The maximum zone-centre phonon frequency without LO shift, minimum optical phonon frequency, volume per atom and density reported here for 8 crystals of space group P3m1 are calculated values. I obtained them with PET-OMat-S, as implemented in UPET, and list them in the table.

| crystal | max. phonon at Γ, no LO shift (cm⁻¹) | min. optical phonon at Γ (cm⁻¹) | volume per atom (Å³) | density (g/cm³) |
|---|---|---|---|---|
| SiC3 | 1084 | 328 | 8.20 | 3.2 |
| TiCrSiC3 | 752 | 107 | 11.56 | 3.9 |
| Al2GaSb3 | 316 | 44 | 30.16 | 4.5 |
| Ti3Nb2Cu5 | 251 | -45 | 15.05 | 7.1 |
| InAu2Sb3 | 159 | -27 | 30.99 | 7.8 |
| CuAu2Br2Cl | 162 | -80 | 21.74 | 8.3 |
| Ag2AuSn | 148 | 39 | 20.05 | 11.0 |
| ZrHf4NbN6 | 533 | 69 | 11.63 | 11.7 |

On the whole, the maximum zone-centre phonon frequency without LO shift rises with the minimum optical phonon frequency: where the minimum optical phonon frequency is higher, the maximum zone-centre phonon frequency without LO shift is mostly higher too. This does not hold for Ag2AuSn and Ti3Nb2Cu5. Although Ag2AuSn has the higher minimum optical phonon frequency (39 cm⁻¹ against -45 cm⁻¹), its maximum zone-centre phonon frequency without LO shift (148 cm⁻¹) is lower than that of Ti3Nb2Cu5 (251 cm⁻¹). When reading the phonon frequencies in the table, a negative sign should be taken to mean an imaginary frequency. I take such a result to indicate that the structure is not stable as given.